## Crystals that contain magnesium compared by elastic constant C11, formation energy and elastic constant C12

The following table gathers the elastic constant C11, formation energy and elastic constant C12 of 14 crystals that contain magnesium. All values come from calculations with PBEsol, carried out in VASP.

```
crystal             C11 (GPa)  formation energy (eV/atom)  C12 (GPa)
K2MgF4 (I4/mmm)        101.30                       -3.16      25.64
Mg3Sn (Cu3Au type)      83.19                       -0.17      27.56
NaNdMgHg (F-43m)        37.01                       -0.13      27.75
Mg2SeS (P-4m2)          81.25                       -1.31      31.18
MgHg4Se5 (I-4m2)        75.64                       -0.40      32.31
Mg4TeSe3 (P-43m)        55.30                       -1.10      39.26
MgCdHgSe3 (P3m1)        76.00                       -0.65      41.27
MgAl3Si8 (R-3m)        156.48                        0.14      47.98
MgCd2S3 (P3m1)          90.44                       -0.88      48.84
LiMgAuSn (F-43m)        76.90                       -0.45      66.85
Ca2MgP2O8 (R-3m)       197.65                       -2.81      70.28
MgZnCd2O4 (P-4m2)      168.90                       -1.53      71.02
Mg5Zn2O7 (R-3m)        322.14                       -2.41      95.43
SrMgTi2O6 (Fm-3m)      354.85                       -2.95     106.71
```

The table suggests that the elastic constant C11 generally follows the elastic constant C12: crystals whose elastic constant C12 is higher mostly have an elastic constant C11 that is higher too. The tendency does not hold for Mg4TeSe3 and K2MgF4. With a higher elastic constant C12 (39.26 GPa against 25.64 GPa), Mg4TeSe3 still has a lower elastic constant C11 (55.30 GPa against 101.30 GPa). Of the crystals in the table, SrMgTi2O6 has the highest elastic constant C12, 106.71 GPa, and K2MgF4 the lowest, 25.64 GPa.

Whether all of these crystals can be made is not something calculations of this kind reveal, and some exist only on paper.